Comparing crystals of space group P3 by lattice parameter c and volume per atom

The table below lists the lattice parameter c and volume per atom of 6 crystals of space group P3, all calculated with GFN1-xTB in tblite 0.8.0.

| crystal | c (Å) | volume per atom (Å³) |
|---|---|---|
| Si3Sn | 6.671 | 24.048 |
| Si9Sn2C | 6.298 | 20.710 |
| Si9SnC2 | 6.139 | 18.201 |
| Si3Ge | 6.587 | 22.571 |
| Ge7Sn5 | 7.002 | 27.420 |
| Si5Ge7 | 6.657 | 23.312 |

The lattice parameter c spans the range from 6.139 Å for Si9SnC2 to 7.002 Å for Ge7Sn5. The order by lattice parameter c and the order by volume per atom match perfectly here.